Using GPAW with WC, we calculated the band gaps of 8 crystals of three elements. The table summarizes the values. The crystal structures had been relaxed with HSE06 before these calculations were run. Unlike the other columns, the mean atomic mass comes from the formula alone, not from the calculations.

| crystal | structure | band gap (eV) | mean atomic mass (u) |
|---|---|---|---|
| SrGeF6 | Fm-3m | 6.264 | 34.28 |
| AlGaO3 | R3c | 4.005 | 28.94 |
| BaZrO3 | cubic perovskite | 3.126 | 55.31 |
| SrAg2S2 | I4_1/amd | 2.039 | 73.50 |
| CsIBr2 | R-3m | 1.935 | 104.90 |
| AlInP2 | I-42d | 1.597 | 50.94 |
| LuSiO | R-3m | 0.664 | 73.02 |
| Pb2TeS | R-3m | 0.507 | 143.51 |

The largest band gap in the table belongs to SrGeF6 (6.264 eV), and the smallest belongs to Pb2TeS (0.507 eV). The mean atomic mass and the band gap mostly move in opposite directions. A crystal with a higher mean atomic mass usually has a smaller band gap. One exception: SrAg2S2 has a higher mean atomic mass than AlInP2 (73.50 u against 50.94 u), while the band gap of SrAg2S2 is larger (2.039 eV against 1.597 eV).

The band gaps from WC are usually below the measured values.